### Point defects in crystals that contain selenium with their computed maximum atomic spin moment and maximum gap near the Fermi level

The table below lists the maximum atomic spin moment and maximum gap near the Fermi level of 6 point defects in crystals that contain selenium. All values were calculated with B3LYP in VASP. Be aware that the structures were not relaxed with the same method. The relaxation was done earlier with r2SCAN.

| crystal | crystal structure | defect | max. spin moment of an atom (μB) | max. gap near the Fermi level (eV) |
|---|---|---|---|---|
| Cu2ZnSnSe4 | I-4 | Co-doped, cell of 40 atoms | 2.254 | 0.4 |
| MgSe | zinc blende | Ag-doped, cell of 54 atoms | 0.171 | 2.7 |
| Mg2SeS | P-4m2 | As-doped, cell of 32 atoms | 0.327 | 2.6 |
| ZnAlInSe4 | I-4 | Cl-doped, cell of 35 atoms | 0.250 | 1.3 |
| Tl3AsSe3 | R3m | Ti-doped, cell of 28 atoms | 0.771 | 1.6 |
| Ga2CuAgSe4 | I-4 | Pd-doped, cell of 32 atoms | 0.579 | 1.3 |

At 2.7 eV, Ag-doped MgSe tops the table in maximum gap near the Fermi level, while Co-doped Cu2ZnSnSe4 sits at the bottom with 0.4 eV. Looking down the table, you will see that a smaller maximum atomic spin moment mostly comes with a larger maximum gap near the Fermi level, although not in every case. A case that breaks the pattern is Ti-doped Tl3AsSe3. Its maximum gap near the Fermi level of 1.6 eV is larger than the 1.3 eV of Cl-doped ZnAlInSe4, and yet its maximum atomic spin moment, at 0.771 μB, is larger than the 0.250 μB of Cl-doped ZnAlInSe4.